Computed lattice parameter a, density and Poisson's ratio for selected crystals of space group Pm-3m that contain sulfur

For this exercise, the lattice parameter a, density and Poisson's ratio of 9 crystals of space group Pm-3m that contain sulfur were calculated with r2SCAN, using VASP, and collected in the table below.

```
crystal	a (Å)	density (g/cm³)	Poisson's ratio
Pt4SeS3	5.08	12.084	0.385
SrPb3S4	5.99	6.471	0.266
MgSn3S4	5.68	4.602	0.262
Pb4TeS3	6.13	7.587	0.266
Sc3MnS4	5.21	3.742	0.264
Pb4Te3S	6.41	7.851	0.255
K8SeS3	7.48	1.938	0.291
ScMn3S4	5.20	3.989	0.264
Sn3PbS4	5.85	5.726	0.271
```

Sorting the crystals by Poisson's ratio left their density values in no recognisable order. The Poisson's ratio was highest for Pt4SeS3 and lowest for Pb4Te3S, with values of 0.385 and 0.255.